Calculated mean nearest-neighbour distance, density and formation energy for crystals of space group Pmmm

The following table contains calculated values: the mean nearest-neighbour distance, density and formation energy of 9 crystals of space group Pmmm, obtained with PBE in CP2K.

```
crystal      mean nearest-neighbour distance (Å)  density (g/cm³)  formation energy (eV/atom)
RuWO4                                     1.9579             8.76                      -1.488
TiTaSiGe                                  2.6039             8.54                      -0.318
W2SiGeO8                                  1.8830             7.97                      -1.845
HfTi2WO8                                  1.9935             7.11                      -2.811
Ti3TaSi4                                  2.6001             6.07                      -0.460
Ti4TaAl9Mo2                               2.7745             5.28                      -0.318
Ti2NbVSi4                                 2.5545             5.02                      -0.422
Ti3NbSi4                                  2.6052             4.83                      -0.491
Ti3VSi4                                   2.5722             4.46                      -0.451
```

As the mean nearest-neighbour distance increases, the formation energy mostly increases too. Compare Ti3NbSi4 with Ti2NbVSi4. The mean nearest-neighbour distance is larger for Ti3NbSi4 (2.6052 Å, against 2.5545 Å), while the formation energy of Ti3NbSi4 is lower (-0.491 eV/atom, against -0.422 eV/atom).